The table below lists the lattice parameter b and volume per atom of 12 crystals of space group P2/m that contain phosphorus, calculated with r2SCAN in VASP 6.6.1.

<table>
<tr><th>crystal</th><th>b (Å)</th><th>volume per atom (Å³)</th></tr>
<tr><td>Ti4Sb2AsP</td><td>3.68</td><td>18.876</td></tr>
<tr><td>Ga3SbP2</td><td>3.74</td><td>19.130</td></tr>
<tr><td>TiPtP2Cl2</td><td>3.77</td><td>19.850</td></tr>
<tr><td>Y2Sc2AlInP6</td><td>3.87</td><td>20.256</td></tr>
<tr><td>HfPtP2Cl2</td><td>3.94</td><td>20.754</td></tr>
<tr><td>ZrPtP2Cl2</td><td>3.91</td><td>20.806</td></tr>
<tr><td>Sc4Sb2AsP</td><td>3.96</td><td>22.447</td></tr>
<tr><td>BaCaMg4P4</td><td>4.30</td><td>23.396</td></tr>
<tr><td>Lu4Sb2AsP</td><td>4.11</td><td>24.916</td></tr>
<tr><td>Y4Sb2AsP</td><td>4.21</td><td>26.711</td></tr>
<tr><td>Sn2Pb2P2BrCl</td><td>4.19</td><td>27.774</td></tr>
<tr><td>SnPbPBr</td><td>4.21</td><td>28.506</td></tr>
</table>

The table shows a tendency for the lattice parameter b to be larger in crystals whose volume per atom is larger. One counterexample is Sn2Pb2P2BrCl, whose volume per atom of 27.774 Å³ is larger than that of BaCaMg4P4 (23.396 Å³). Its lattice parameter b of 4.19 Å is nevertheless smaller than the 4.30 Å found for BaCaMg4P4. In the series TiPtP2Cl2 19.850 Å³, ZrPtP2Cl2 20.806 Å³, HfPtP2Cl2 20.754 Å³, one element is replaced by the next heavier member of its group, but the volume per atom does not change in one direction throughout. The mean volume per atom is 20.470 Å³ among the 3 crystals that contain platinum and 23.557 Å³ among the others. With 28.506 Å³, the volume per atom of SnPbPBr is the largest in the table. That of Ti4Sb2AsP, 18.876 Å³, is the smallest.